We calculated the effective electron mass and band gap of 7 crystals that contain tin with r2SCAN+rVV10, using VASP, and list them in the following table. All calculations used structures relaxed beforehand with PBEsol. The mean atomic mass is not a calculated result but follows from the chemical formula.

```
crystal             mean atomic mass (u)  electron mass (mₑ)  band gap (eV)
GeSn3O8 (Immm)                     46.40                0.22           1.69
CsLiSnN2 (P-4m2)                   57.31                0.23           0.84
HfSn3O8 (Immm)                     55.22                0.28           2.35
HfSnPb2O6 (P4/mmm)                 80.76                0.29           2.92
Sr2HfSnO6 (P4/mbm)                 56.84                0.38           3.70
Sr2HfSnO6 (P4/mcc)                 56.84                0.46           4.32
Ca2TiSnO6 (I4/m)                   34.27                0.79           3.64
```

Values of band gap range from 0.84 eV for CsLiSnN2 to 4.32 eV for Sr2HfSnO6 (P4/mcc). A larger band gap mostly goes with a larger effective electron mass, though not in every case. Exceptions exist. One is GeSn3O8, whose band gap of 1.69 eV is larger than the 0.84 eV of CsLiSnN2, while its effective electron mass of 0.22 mₑ is smaller than the 0.23 mₑ of CsLiSnN2. For Sr2HfSnO6 (P4/mbm) and Ca2TiSnO6, the band gap is almost the same, 3.70 eV and 3.64 eV, whereas the effective electron mass is clearly different, 0.38 mₑ and 0.79 mₑ. The mean band gap is 3.32 eV among the 4 crystals that contain hafnium and 2.06 eV among the rest.